The table below lists the density of states near the Fermi level and volume per atom of 12 crystals that contain palladium, calculated with LDA in VASP. The mean atomic mass is obtained from the composition and does not depend on the calculations.

| crystal | DOS within 0.2 eV of the Fermi level (states/eV per atom) | mean atomic mass (u) | volume per atom (Å³) |
|---|---|---|---|
| PdBi2 (I4/mmm) | 0.39 | 175 | 23.557 |
| Pd3Sn (P-6m2) | 0.73 | 109 | 16.167 |
| PdPtSiGe (Pmn2_1) | 0.25 | 101 | 15.194 |
| Pd4S (P-42_1c) | 0.50 | 92 | 14.121 |
| PdIrSi2 (Pmc2_1) | 0.20 | 89 | 14.196 |
| Pd4SiGe (P4/mmm) | 0.30 | 88 | 15.315 |
| SrPdGe3 (I4mm) | 0.35 | 82 | 19.837 |
| Pd2Si (P-62m) | 0.20 | 80 | 13.643 |
| Co2Pd (CdI2 type) | 0.89 | 75 | 11.654 |
| Co3Pd (Pmm2) | 0.80 | 71 | 11.220 |
| CoHgPd2O4 (C2/m) | 0.47 | 67 | 12.327 |
| NiPd2Si6 (Immm) | 0.29 | 49 | 14.707 |

As a rule, the crystals whose mean atomic mass is higher are also those whose volume per atom is larger. The tendency is not without exceptions. Not every pair follows the trend, however. PdPtSiGe has a higher mean atomic mass than SrPdGe3, with 101 u compared with 82 u, but its volume per atom of 15.194 Å³ is smaller than the 19.837 Å³ of SrPdGe3. The comparison of Pd2Si with NiPd2Si6 gives a further counterexample. Here Pd2Si has the higher mean atomic mass (80 u versus 49 u), and its volume per atom, at 13.643 Å³, is nevertheless smaller than the value of 14.707 Å³ for NiPd2Si6. The largest volume per atom in the table belongs to PdBi2 (23.557 Å³), the smallest to Co3Pd (11.220 Å³).